Niobium-doped crystals, change in volume per atom and substitution energy

Here are 12 niobium-doped crystals. Their change in volume per atom and substitution energy were calculated with MACE-MPA-0 in MACE 0.3.16.

| crystal | crystal structure | defect | change in volume (%) | substitution energy (eV) |
|---|---|---|---|---|
| CoSi2 | fluorite | Nb-doped, cell of 24 atoms | 2.798 | 1.32 |
| V5Mo | P-3m1 | Nb-doped, cell of 36 atoms | 1.263 | 0.41 |
| Ti3TaSi4 | Pmmm | Nb-doped, cell of 32 atoms | 0.152 | −0.28 |
| HfTiSi4 | F222 | Nb-doped, cell of 36 atoms | −0.728 | −0.47 |
| WMoSi2Ge2 | P4mm | Nb-doped, cell of 24 atoms | 0.529 | −0.76 |
| Ni | fcc | Nb-doped, cell of 27 atoms | 2.355 | −0.77 |
| InN | wurtzite | Nb-doped, cell of 36 atoms | 0.279 | −0.85 |
| Cu2ZnSnS4 | I-4 | Nb-doped, cell of 32 atoms | −0.617 | −1.12 |
| Al | Immm | Nb-doped, cell of 48 atoms | −0.567 | −1.19 |
| SnSiO4 | P-42_1m | Nb-doped, cell of 24 atoms | 0.692 | −2.19 |
| SnO2 | I4_1/amd | Nb-doped, cell of 30 atoms | 0.770 | −2.65 |
| Sr3Sn2O7 | Cmcm | Nb-doped, cell of 24 atoms | 0.268 | −3.22 |

Nb-doped CoSi2 tops the table in substitution energy with 1.32 eV, while Nb-doped Sr3Sn2O7 sits at the bottom with −3.22 eV. In this set, the change in volume per atom shows no clear trend with the substitution energy. Split the table: the 3 crystals that contain oxygen average −2.69 eV in substitution energy, the others −0.41 eV. Similar substitution energy does not mean similar change in volume per atom: Nb-doped WMoSi2Ge2 and Nb-doped Ni have −0.76 eV and −0.77 eV, but 0.529 % and 2.355 %.

These are neutral defects. Atoms added or removed are taken from or put into the pure elements.